Worked example: densities of states near the Fermi level of crystals that contain germanium

Here we look at 16 crystals that contain germanium. Their densities of states near the Fermi level were calculated with AM05, using Quantum ESPRESSO 7.5, and are collected in the table. The atomic positions and cell shapes come from an earlier relaxation with PBE. No calculation is needed for the mean atomic mass, which is determined by the formula alone.

| crystal | DOS within 0.2 eV of the Fermi level (states/eV per atom) | mean atomic mass (u) |
|---|---|---|
| Ti3Pd2PtGe3 (Amm2) | 0.525 | 85.5 |
| Ti3NbSi2Ge2 (Pmmm) | 0.627 | 54.7 |
| TaGe3Sn4 (P3m1) | 0.606 | 109.2 |
| Ti3CoPd2Ge3 (Amm2) | 0.770 | 70.4 |
| Pt4Si3Ge (Pm) | 0.245 | 117.2 |
| AlGeAsSe (P4/mmm) | 0.248 | 63.4 |
| Ir4Si3Ge (Pm) | 0.479 | 115.7 |
| Ni3PdGe4 (Pm) | 0.320 | 71.6 |
| Ge9Sn (Imm2) | 0.045 | 77.2 |
| Ge9Pb (Imm2) | 0.081 | 86.1 |
| Ti3NiPd2Ge3 (Amm2) | 0.557 | 70.3 |
| NiPtSiGe (Pm) | 0.271 | 88.6 |
| Ge3Sn4Pb (P3m1) | 0.152 | 112.5 |
| NiPt3Si2Ge2 (Pm) | 0.297 | 105.7 |
| PdPtSiGe (Pm) | 0.262 | 100.6 |
| Si5Ge3Sn2 (R3m) | 0.077 | 59.6 |

If we sort the crystals by mean atomic mass, the density of states near the Fermi level goes up and down without a clear pattern. Look at Ti3Pd2PtGe3 (mean atomic mass 85.5 u, density of states near the Fermi level 0.525 states/eV per atom) and Ge9Pb (mean atomic mass 86.1 u, density of states near the Fermi level 0.081 states/eV per atom): close in the one, clearly apart in the other. The 4 crystals that contain titanium have a mean density of states near the Fermi level of 0.620 states/eV per atom. The others have a mean of 0.257 states/eV per atom.